In this example, FLEUR MaX-R8.1 and LDA were used to calculate the density of states near the Fermi level and Fermi velocity for 9 crystals of space group F-43m that contain tin, and the results are collected in the table below. As a preparation step, all crystal structures were relaxed with PBE. Keep in mind that the mean atomic mass needs no calculation of this kind, since the formula already fixes it.

```
crystal   mean atomic mass (u)  DOS within 0.2 eV of the Fermi level (states/eV per atom)  mean Fermi velocity (×10⁵ m/s)
Ni2CuSn                   74.9                                                        0.6                            5.98
Ni2AgSn                   86.0                                                        0.6                            5.64
Co2AgSn                   86.1                                                        1.5                            2.00
AgPd2Sn                  109.9                                                        0.4                            8.70
CoAuPtSn                 142.4                                                        1.5                            2.30
CuAuPtSn                 143.6                                                        0.4                            8.13
AuPdPtSn                 154.3                                                        0.4                            8.83
AgAu2Sn                  155.1                                                        0.3                            9.66
InAuPtSn                 156.4                                                        0.5                            8.57
```

As a general pattern, the Fermi velocity tends to be lower where the density of states near the Fermi level is higher. Some crystals may not follow it. Exceptions do occur, such as InAuPtSn compared with CuAuPtSn. With 0.5 states/eV per atom against 0.4 states/eV per atom, InAuPtSn has the higher density of states near the Fermi level, but its Fermi velocity (8.57 ×10⁵ m/s) is higher than that of CuAuPtSn (8.13 ×10⁵ m/s). The highest Fermi velocity belongs to AgAu2Sn, at 9.66 ×10⁵ m/s. At the other end sits Co2AgSn, whose Fermi velocity of 2.00 ×10⁵ m/s is the lowest in the table.